Calculated mean nearest-neighbour distance and density of crystals that contain zirconium

Listed here are mean nearest-neighbour distance and density for 16 crystals that contain zirconium. They were obtained from calculations with the unnamed plane-wave code at the PBE+D3(BJ) level. Unlike the other columns, the mean atomic mass is obtained from the formula and not computed.

| crystal | mean nearest-neighbour distance (Å) | density (g/cm³) | mean atomic mass (u) |
|---|---|---|---|
| BaZrTe6 (Amm2) | 3.08 | 6.811 | 124.27 |
| ZrTe2 (P6_3/mmc) | 2.91 | 6.503 | 115.47 |
| ZrTaTeS3 (P3m1) | 2.57 | 6.465 | 82.66 |
| Zr2Te3Se (P-3m1) | 2.83 | 6.367 | 107.37 |
| ZrTe5 (Cmcm) | 2.89 | 6.265 | 121.54 |
| Zr3HfSe8 (P-3m1) | 2.68 | 6.161 | 90.33 |
| ZrSe3 (P2_1/m) | 2.56 | 5.912 | 82.03 |
| ZrHf2S6 (C2/m) | 2.54 | 5.445 | 71.17 |
| ZrHf2S6 (P-3m1) | 2.55 | 5.444 | 71.17 |
| ZrSeS (P-3m1) | 2.62 | 4.859 | 67.42 |
| Zr3Hf2S10 (C2/m) | 2.55 | 4.841 | 63.42 |
| ZrS2 (fluorite) | 2.68 | 4.333 | 51.78 |
| ZrSnS4 (P2/m) | 2.56 | 4.190 | 56.36 |
| Zr2TiSnN4Cl4 (Fmm2) | 2.20 | 3.987 | 45.57 |
| ZrTiN2Cl2 (Pmm2) | 2.21 | 3.642 | 39.67 |
| ZrCl4 (P2/c) | 2.40 | 2.783 | 46.60 |

Of the crystals listed, BaZrTe6 has the largest mean nearest-neighbour distance, at 3.08 Å, and Zr2TiSnN4Cl4 the smallest, at 2.20 Å. Crystals with a higher mean atomic mass tend to have a larger mean nearest-neighbour distance as well, though not in every case. A counterexample is ZrHf2S6 (C2/m) against ZrS2: its mean atomic mass is higher (71.17 u against 51.78 u), but its mean nearest-neighbour distance of 2.54 Å is smaller than the 2.68 Å of ZrS2. The same inconsistency appears for ZrSe3 relative to ZrSeS. ZrSe3 has the higher mean atomic mass (82.03 u vs. 67.42 u), whereas its mean nearest-neighbour distance is smaller (2.56 Å vs. 2.62 Å). Whether each of these crystals can be synthesised is not shown by calculations of this kind, and some are known only on paper.